This table covers 11 crystals of space group I4/mmm. The columns give net spin moment per atom and formation energy, calculated with PBEsol in SIESTA 5.4.2. The mean atomic mass follows directly from the formula. It was not calculated.

| crystal | net moment per atom (μB) | formation energy (eV/atom) | mean atomic mass (u) |
|---|---|---|---|
| Ni2Pt | 0.538 | -0.03 | 104.16 |
| Mn3Zn2O5 | 1.412 | -1.41 | 37.56 |
| HfTiTa2O8 | 0.058 | -2.97 | 59.69 |
| RuGe2 | 0.057 | -0.01 | 82.11 |
| Ba2MnCu2Se2O2 | 0.480 | -1.53 | 71.85 |
| LaMn4Al8 | 0.671 | -0.30 | 44.19 |
| Mn3Cd2O5 | 1.483 | -1.24 | 46.96 |
| ZrTiNb2O8 | 0.032 | -2.93 | 37.74 |
| Ca2FeCl2O2 | 0.462 | -2.34 | 34.13 |
| Fe2NiPt | 1.622 | -0.15 | 91.37 |
| Fe2PdPt | 1.650 | -0.14 | 103.30 |

RuGe2 has the highest formation energy in the table, -0.01 eV/atom. The lowest formation energy belongs to HfTiTa2O8, with -2.97 eV/atom. Where the formation energy is higher, the mean atomic mass is mostly higher too. Mn3Zn2O5 and HfTiTa2O8 break the trend. The formation energy is higher for Mn3Zn2O5 (-1.41 eV/atom) than for HfTiTa2O8 (-2.97 eV/atom). The mean atomic mass is lower for Mn3Zn2O5 (37.56 u) than for HfTiTa2O8 (59.69 u). The mean formation energy is -2.07 eV/atom for the 6 crystals that contain oxygen. It is -0.13 eV/atom for the rest.